The table below lists the maximum shift of a host atom, outward shift of the neighbours and defect formation energy of 11 scandium vacancies in crystals that contain oxygen, all calculated with MACE-MPA-0 in MACE.

\begin{tabular}{lrrrrr}
\hline
crystal & crystal structure & defect & max. shift of a host atom (Å) & mean outward shift of neighbours (Å) & defect formation energy (eV) \\
\hline
LaYSc2O6 & R3 & Sc vacancy (site 1 of 2), cell of 29 atoms & 1.621 & 0.263 & 9.9 \\
YScO3 & C2/m & Sc vacancy, cell of 29 atoms & 1.025 & 0.288 & 10.4 \\
Sc2Si2O7 & C2/m & Sc vacancy, cell of 32 atoms & 0.687 & 0.380 & 13.4 \\
Sc2SnPbO6 & R3 & Sc vacancy (site 2 of 2), cell of 29 atoms & 0.681 & 0.244 & 9.3 \\
ScBiSO2 & P-6m2 & Sc vacancy, cell of 29 atoms & 0.544 & 0.413 & 8.4 \\
Y2ScAlO6 & R-3 & Sc vacancy, cell of 39 atoms & 0.412 & 0.095 & 11.8 \\
ScAgO2 & P6\_3/mmc & Sc vacancy, cell of 31 atoms & 0.283 & 0.282 & 12.0 \\
ScAlO3 & R3c & Sc vacancy, cell of 39 atoms & 0.197 & 0.158 & 12.4 \\
ScHfTaO6 & P4\_2nm & Sc vacancy, cell of 35 atoms & 0.172 & 0.152 & 12.8 \\
ScNbO4 & Pmc2\_1 & Sc vacancy, cell of 23 atoms & 0.130 & 0.092 & 12.7 \\
ScAlCu2O4 & P-3m1 & Sc vacancy, cell of 31 atoms & 0.127 & 0.126 & 9.5 \\
\hline
\end{tabular}

At the top of the range, the maximum shift of a host atom of the Sc vacancy in LaYSc2O6 is largest, at 1.621 Å. At the bottom sits the Sc vacancy in ScAlCu2O4, with 0.127 Å. Sorting the table by maximum shift of a host atom shows that the outward shift of the neighbours mostly increases along with it, in the sense that a larger maximum shift of a host atom tends to go with a larger outward shift of the neighbours. Not every crystal fits, though. The Sc vacancy in LaYSc2O6 has a maximum shift of a host atom of 1.621 Å against 0.544 Å for the Sc vacancy in ScBiSO2, but its outward shift of the neighbours, at 0.263 Å, is smaller than the 0.413 Å of the Sc vacancy in ScBiSO2. We also see an exception in the Sc vacancy in Sc2SnPbO6 compared with the Sc vacancy in ScAgO2. At 0.681 Å, the Sc vacancy in Sc2SnPbO6 has a larger maximum shift of a host atom than the Sc vacancy in ScAgO2 (0.283 Å), but a smaller outward shift of the neighbours (0.244 Å against 0.282 Å). Of all the crystals, 3 contain yttrium. Their mean maximum shift of a host atom is 1.019 Å, against 0.353 Å for the remaining ones. The Sc vacancy in Sc2Si2O7 and the Sc vacancy in Sc2SnPbO6 have nearly the same maximum shift of a host atom (0.687 Å and 0.681 Å), but their values of outward shift of the neighbours differ clearly: 0.380 Å against 0.244 Å.

All defects here are neutral. Their energies are for atoms exchanged with the pure elements.